Below are 11 crystals that contain aluminium with their effective electron mass, shear modulus and maximum zone-centre phonon frequency without LO shift, each calculated in the unnamed code using PBEsol.

| crystal | electron mass (mₑ) | shear modulus (GPa) | max. phonon at Γ, no LO shift (cm⁻¹) |
|---|---|---|---|
| AlN (rock salt) | 0.391 | 228 | 463.5 |
| Ca2TaAlO6 (Fm-3m) | 0.729 | 110 | 910.3 |
| TaAlPb2O6 (Fm-3m) | 0.262 | 97 | 822.7 |
| AlGaInN3 (Cm) | 0.158 | 88 | 689.9 |
| LuAlIn2O6 (R3) | 0.278 | 75 | 628.3 |
| Al5SbAs4 (Imm2) | 0.319 | 37 | 360.4 |
| Al2Cu2TeS3 (C2) | 0.219 | 32 | 420.6 |
| ZnAlCuSe3 (Cm) | 0.095 | 29 | 373.5 |
| Zn2AlAgTe4 (I-42m) | 0.092 | 21 | 308.8 |
| AlAgHg2S4 (I-42m) | 0.086 | 18 | 415.5 |
| NaAlS2 (I-42d) | 0.282 | 12 | 447.7 |

Sorting by shear modulus roughly sorts by maximum zone-centre phonon frequency without LO shift too: the higher the shear modulus, the higher the maximum zone-centre phonon frequency without LO shift, on the whole. Compare Al5SbAs4 with NaAlS2: the shear modulus of Al5SbAs4 is higher at 37 GPa (against 12 GPa), but its maximum zone-centre phonon frequency without LO shift of 360.4 cm⁻¹ is lower than the 447.7 cm⁻¹ of NaAlS2. At the top in maximum zone-centre phonon frequency without LO shift stands Ca2TaAlO6 with 910.3 cm⁻¹, at the bottom Zn2AlAgTe4 with 308.8 cm⁻¹. Some of these crystals exist only on paper. Whether each can be made lies outside what these calculations show.